We ran PBE calculations in VASP for 8 crystals that contain phosphorus, and the table gives their minimum direct gap and density.

```
crystal	minimum direct gap (eV)	density (g/cm³)
Al2In3Sb3P2 (Imm2)	0.174	4.6
Ag3PO4 (P-43n)	0.277	6.1
RuP2 (Pnnm)	0.949	6.1
LiMgP (Pnma)	1.088	2.2
AlBSbP (R3m)	1.406	4.0
La2CdP2Te (P-6m2)	1.534	4.6
Li3P (P6/mmm)	1.560	1.1
Mg2PBr (P3m1)	1.829	2.8
```

There is a tendency for the density to be lower in crystals whose minimum direct gap is larger. An exception appears with RuP2 (minimum direct gap 0.949 eV, density 6.1 g/cm³) and Al2In3Sb3P2 (minimum direct gap 0.174 eV, density 4.6 g/cm³): the crystal with the larger minimum direct gap, RuP2, has the higher density. No crystal here exceeds the minimum direct gap of Mg2PBr, which is 1.829 eV, and none falls below that of Al2In3Sb3P2, which is 0.174 eV.

These results do not show that each crystal can be made. Some of them exist only on paper.